## A table of heat capacity at 300 K, longitudinal speed of sound, linear thermal expansion coefficient at 300 K and density for crystals that contain nitrogen

This table covers 13 crystals that contain nitrogen. For each, it gives the heat capacity at 300 K, longitudinal speed of sound, linear thermal expansion coefficient at 300 K and density, calculated with PET-OMAD-S in UPET.

| crystal | structure | isobaric heat capacity at 300 K (J/(K·mol of atoms)) | longitudinal speed of sound (km/s) | linear thermal expansion at 300 K (×10⁻⁶/K) | density (g/cm³) |
|---|---|---|---|---|---|
| Sc3AlN4 | Imm2 | 18 | 8.6 | 7.09 | 3.662 |
| Sc2AlN3 | I4/mmm | 19 | 10.0 | 11.10 | 4.259 |
| ZnGeN2 | R3m | 18 | 6.6 | 5.07 | 5.995 |
| TiTaN2 | P-3m1 | 20 | 6.9 | 6.58 | 10.556 |
| ScInN2 | P4/mmm | 21 | 7.2 | 10.38 | 6.543 |
| Al3As2N | Cmc2_1 | 20 | 6.5 | 4.34 | 3.854 |
| In4AsN3 | P-43m | 21 | 4.7 | 4.37 | 6.554 |
| AlN | P4_2/mnm | 16 | 9.9 | 3.19 | 3.122 |
| AlN | R3m | 15 | 10.4 | 3.34 | 3.245 |
| Al3As2N | I-4m2 | 21 | 6.3 | 7.84 | 3.816 |
| ScHf3N4 | Pm-3m | 19 | 6.3 | 5.90 | 11.721 |
| GaN | rock salt | 20 | 7.8 | 12.02 | 7.388 |
| ZrHfN2 | P4/mmm | 20 | 6.5 | 6.30 | 10.686 |

The longitudinal speed of sound is highest for AlN (R3m), at 10.4 km/s, and lowest for In4AsN3, at 4.7 km/s. Crystals with a higher longitudinal speed of sound tend to have a lower heat capacity at 300 K.

An exception is ScInN2. Its longitudinal speed of sound of 7.2 km/s is higher than the 6.3 km/s of ScHf3N4. Its heat capacity at 300 K of 21 J/(K·mol of atoms) is higher than the 19 J/(K·mol of atoms) of ScHf3N4. On average, the longitudinal speed of sound is 5.8 km/s for the 3 crystals that contain arsenic. For the rest, it is 8.0 km/s.